The following table collects calculated band gap, effective hole mass and effective electron mass for 7 crystals of space group P6_3/mmc. We obtain them with TASK in GPAW. Before these calculations, the crystal structures were relaxed with r2SCAN.

| crystal | band gap (eV) | hole mass (mₑ) | electron mass (mₑ) |
|---|---|---|---|
| Ge | 0.451 | 0.1 | 0.12 |
| SrAl2Bi2 | 0.490 | 0.1 | 0.06 |
| SrAl2P2 | 0.808 | 0.3 | 0.41 |
| SrAl2As2 | 0.937 | 0.2 | 0.32 |
| ScN | 1.278 | 0.4 | 0.44 |
| Na3Sb | 2.199 | 0.6 | 0.20 |
| C | 3.660 | 0.4 | 0.35 |

The band gap ranges from 0.451 eV for Ge to 3.660 eV for C. In most cases, a crystal with a larger band gap also shows a larger effective hole mass. SrAl2As2 runs against this tendency: its band gap is larger than that of SrAl2P2 (0.937 eV against 0.808 eV), yet its effective hole mass is smaller (0.2 mₑ against 0.3 mₑ). If we average over the 3 crystals that contain strontium, we obtain a band gap of 0.745 eV. The remaining crystals give 1.897 eV.